Elastic constant C12, Young's modulus and maximum zone-centre phonon frequency without LO shift of crystals that contain magnesium: calculated values

The table lists the elastic constant C12, Young's modulus and maximum zone-centre phonon frequency without LO shift of 15 crystals that contain magnesium, which I calculated with SevenNet-0 in SevenNet.

```
crystal      structure  C12 (GPa)  Young's modulus (GPa)  max. phonon at Γ, no LO shift (cm⁻¹)
Mg2HfTiO6       P4/mmm     173.19                    191                                   920
MgSb2O6        P-42_1m     124.24                    189                                   772
Mg4ScAlO7     P6_3/mmc     108.21                    149                                   731
Mg2Sc3GaO8        R-3m     101.13                    169                                   617
MgZnGa4N4F4      F-43m     102.63                     49                                   610
MgZnIn4N4F4      F-43m      71.87                     68                                   555
MgMnO2            P3m1      67.50                     89                                   542
LiMg2Cd3O8         R3m      68.84                     66                                   510
MgZn2CdO4        P-42m     105.52                     93                                   493
Ca2MgAsN        P4/mmm      37.05                    101                                   442
Mg2SnF6          P-62m      50.73                     59                                   413
MgMn2F6          P-3m1      73.89                     59                                   385
Mg3Se2S          I-4m2      24.45                     48                                   318
MgHg5Se3S3        P3m1      38.66                     32                                   303
MgZnCd3Te5         R3m      28.35                     30                                   252
```

Crystals with a higher Young's modulus mostly have a higher maximum zone-centre phonon frequency without LO shift as well. One exception is Ca2MgAsN: its Young's modulus is higher than that of MgZnGa4N4F4 (101 GPa against 49 GPa), yet its maximum zone-centre phonon frequency without LO shift is lower (442 cm⁻¹ against 610 cm⁻¹). The highest Young's modulus I found is that of Mg2HfTiO6 (191 GPa). The lowest Young's modulus is that of MgZnCd3Te5 (30 GPa).